The values in the table are computed ones: the minimum direct gaps of 6 crystals with the wurtzite structure, from G0W0@PBEsol runs in VASP. We did not relax the structures with the same method. They had been relaxed with r2SCAN before these calculations. The mean atomic mass in the table is not a result of the calculations but follows directly from the formula.

| crystal | minimum direct gap (eV) | mean atomic mass (u) |
|---|---|---|
| AlN | 5.85 | 20 |
| MgSe | 4.07 | 52 |
| AlP | 3.33 | 29 |
| GaN | 3.13 | 42 |
| AlAs | 2.56 | 51 |
| AlSb | 1.60 | 74 |

In the minimum direct gap column the two ends are AlN and AlSb: AlN has the largest minimum direct gap with 5.85 eV, and AlSb the smallest minimum direct gap with 1.60 eV. A lower mean atomic mass is usually found in the crystals with a larger minimum direct gap, although not in every case. The tendency does not hold for MgSe and GaN. The minimum direct gap of MgSe is larger, 4.07 eV compared with 3.13 eV, but its mean atomic mass, 52 u, is higher than that of GaN, 42 u. The minimum direct gap falls step by step in the series AlN 5.85 eV, AlP 3.33 eV, AlAs 2.56 eV, AlSb 1.60 eV, where only one element changes, each time to the one below it in the same group.